**A table of densities of states near the Fermi level for crystals that contain silver**

The densities of states near the Fermi level given below for 13 crystals that contain silver come from calculations with PBE in VASP. Before the calculations, the structures were relaxed with a different method, PBEsol. The column of mean atomic masses is derived from the formulas, not from the calculations.

```
crystal      structure  mean atomic mass (u)  DOS within 0.2 eV of the Fermi level (states/eV per atom)
Ag3PdSn4          P2/m                 113.1                                                      0.351
Ag3AuSn4          P2/m                 124.4                                                      0.360
Al3Ga3Ag2        P-4m2                  63.2                                                      0.358
CuAg5Sn2          Pmm2                 105.0                                                      0.281
Ag3RhSn4          P2/m                 112.7                                                      0.424
AgMo7             C2/m                  97.4                                                      0.678
Li3Ag3AsP         P3m1                  56.3                                                      0.044
CuAgSn          I4/mmm                  96.7                                                      0.330
CuAg3Au2Sn2       Amm2                 127.3                                                      0.265
CoAgSn2         Pmn2_1                 101.1                                                      0.424
LiAg5Pb2            Pm                 120.1                                                      0.271
Ag6SeC           P-6m2                  92.3                                                      0.278
Fe3Ag3Se4           Cm                  80.7                                                      0.946
```

Across this set, knowing the mean atomic mass of a crystal says little about its density of states near the Fermi level. Fe3Ag3Se4 stands out with the highest density of states near the Fermi level, 0.946 states/eV per atom, whereas the lowest value, 0.044 states/eV per atom, is found for Li3Ag3AsP.